The band gap, volume per atom and density in this table were calculated for 10 crystals that contain oxygen with PBEsol. The calculations were run in ABINIT.

\begin{tabular}{lrrrr}
\hline
crystal & structure & band gap (eV) & volume per atom (Å³) & density (g/cm³) \\
\hline
YInH6O6 & P-6 & 2.99 & 8.403 & 4.32 \\
ScZn2Al3O8 & R-3m & 3.65 & 9.980 & 4.57 \\
AlInO3 & R32 & 2.45 & 10.569 & 5.96 \\
RbMgBO3 & P6\_3/mmc & 4.11 & 11.558 & 4.04 \\
K2NbRuO6 & Fm-3m & 0.00 & 11.998 & 5.10 \\
Ta2O5 & Cmmm & 2.17 & 13.677 & 7.66 \\
MgSnO2 & P-6m2 & 0.00 & 15.455 & 4.70 \\
TiPbSO2 & P4mm & 0.92 & 16.403 & 6.46 \\
Ta2O5 & I4/mmm & 1.59 & 18.883 & 5.55 \\
Y3O & P6\_322 & 0.00 & 22.351 & 5.25 \\
\hline
\end{tabular}

Where the volume per atom is larger, the band gap is mostly smaller. Not every pair follows the pattern. For Ta2O5 (I4/mmm) and K2NbRuO6, the volumes per atom are 18.883 Å³ and 11.998 Å³, so Ta2O5 (I4/mmm) has the larger volume per atom, yet the band gaps are 1.59 eV and 0.00 eV, and the band gap of Ta2O5 (I4/mmm) is the larger one. The tendency is broken again by RbMgBO3 and YInH6O6. With 11.558 Å³, the volume per atom of RbMgBO3 is larger than the 8.403 Å³ of YInH6O6, whereas its band gap is larger, at 4.11 eV compared with 2.99 eV.